### Single layers, minimum direct gap and mean nearest-neighbour distance

We calculated minimum direct gap and mean nearest-neighbour distance for 9 single layers with r2SCAN, running the unnamed code. The values follow.

```
crystal    minimum direct gap (eV)  mean nearest-neighbour distance (Å)
Ga2Sb4Te9                      0.6                               2.8568
As2Te3                         0.9                               2.6916
ScInSe3                        1.0                               2.6630
WMoTe3S                        1.2                               2.5638
HfSnS4                         1.4                               2.5504
GaN                            2.9                               1.8367
AlN                            4.2                               1.7925
MgCdBr4                        4.2                               2.7107
BN                             5.4                               1.4434
```

As a rule, though not in every case, the crystals with a larger minimum direct gap have a smaller mean nearest-neighbour distance. The tendency fails for MgCdBr4 and WMoTe3S: minimum direct gap 4.2 eV against 1.2 eV, mean nearest-neighbour distance 2.7107 Å against 2.5638 Å. The crystal with the larger minimum direct gap, MgCdBr4, has the larger mean nearest-neighbour distance. The largest mean nearest-neighbour distance is that of Ga2Sb4Te9, at 2.8568 Å, and the smallest is that of BN, at 1.4434 Å.